The table lists electron affinity, ionisation energy and band gap for 6 films that contain phosphorus, all calculated with BLYP in VASP. The structures used here came from an earlier relaxation with PBEsol.

```
crystal            crystal structure                   film  electron affinity (eV)  ionisation energy (eV)  band gap (eV)
Al2GaIn2P5(11-20)                R3m                  8.0 Å                    3.78                   5.230          1.448
AlP(10-10)                  wurtzite                  6.7 Å                    3.58                   5.506          1.926
In2AsP(11-20)                   P3m1                  8.4 Å                    3.73                   4.981          1.247
BeSnP2(110)                    I-42d                  9.5 Å                    4.46                   5.023          0.565
Al2AsP(110)                        –  8 Å, P at the surface                    3.95                   5.313          1.367
SiGeP2(010)                       Cm                  3.5 Å                    4.15                   4.758          0.603
```

On the whole, a higher ionisation energy went with a larger band gap in this table. The comparison of BeSnP2(110) with In2AsP(11-20) ran the other way. With 5.023 eV against 4.981 eV, BeSnP2(110) had the higher ionisation energy, yet its band gap of 0.565 eV was smaller than the 1.247 eV of In2AsP(11-20). At the top of the range in ionisation energy stood AlP(10-10) with 5.506 eV, and at the bottom SiGeP2(010) with 4.758 eV. A mean ionisation energy of 5.350 eV was found for the 3 crystals that contain aluminium, and of 4.921 eV for the others.